Calculated values of volume per atom, effective hole mass, minimum direct gap and formation energy for crystals that contain tellurium

For 14 crystals that contain tellurium, the following table gives the volume per atom, effective hole mass, minimum direct gap and formation energy. These values come from calculations with PBEsol, carried out in VASP 6.6.1.

| crystal | structure | volume per atom (Å³) | hole mass (mₑ) | minimum direct gap (eV) | formation energy (eV/atom) |
|---|---|---|---|---|---|
| Mg5TeSe4 | I-4m2 | 27.484 | 0.7 | 1.972 | -1.13 |
| ZrRuTe | half-Heusler | 20.309 | 0.7 | 1.173 | -0.73 |
| HgPbTe2 | P6_3mc | 39.780 | 0.4 | 0.484 | -0.11 |
| Mg2ZnCdTe4 | Cm | 32.190 | 0.4 | 1.379 | -0.59 |
| ZnCd4Te3Se2 | Imm2 | 30.482 | 0.1 | 0.491 | -0.44 |
| Sc2TeS2 | Immm | 24.176 | 0.2 | 1.066 | -1.70 |
| ScCuTe2 | I-42d | 29.449 | 1.6 | 1.107 | -0.56 |
| Li2HgSiTeSe3 | Cm | 24.962 | 0.8 | 1.029 | -0.63 |
| MgZn2Pb3Te6 | P3m1 | 36.227 | 0.8 | 0.840 | -0.31 |
| CdSnTe2 | R3m | 38.834 | 0.4 | 1.118 | -0.14 |
| Mg2ZnCdTe4 | Pm | 32.175 | 0.2 | 1.230 | -0.59 |
| TiTe2O6 | P2_1/c | 16.108 | 1.6 | 2.965 | -1.76 |
| Pb3Te2S | P-3m1 | 30.630 | 0.1 | 0.521 | -0.42 |
| Zn3Te2S | C222 | 24.802 | 0.2 | 1.034 | -0.49 |

Of all the crystals in the table, HgPbTe2 has the largest volume per atom, at 39.780 Å³, whereas TiTe2O6 has the smallest volume per atom, at 16.108 Å³. Crystals with a higher formation energy tend to have a larger volume per atom as well, although this is a tendency rather than a strict rule. Compare ZnCd4Te3Se2 with Mg2ZnCdTe4 (Cm): ZnCd4Te3Se2 has the higher formation energy, -0.44 eV/atom against -0.59 eV/atom, while its volume per atom of 30.482 Å³ is smaller than the 32.190 Å³ of Mg2ZnCdTe4 (Cm). A mean volume per atom of 35.546 Å³ is found for the 3 crystals that contain lead, against 27.361 Å³ for all the rest.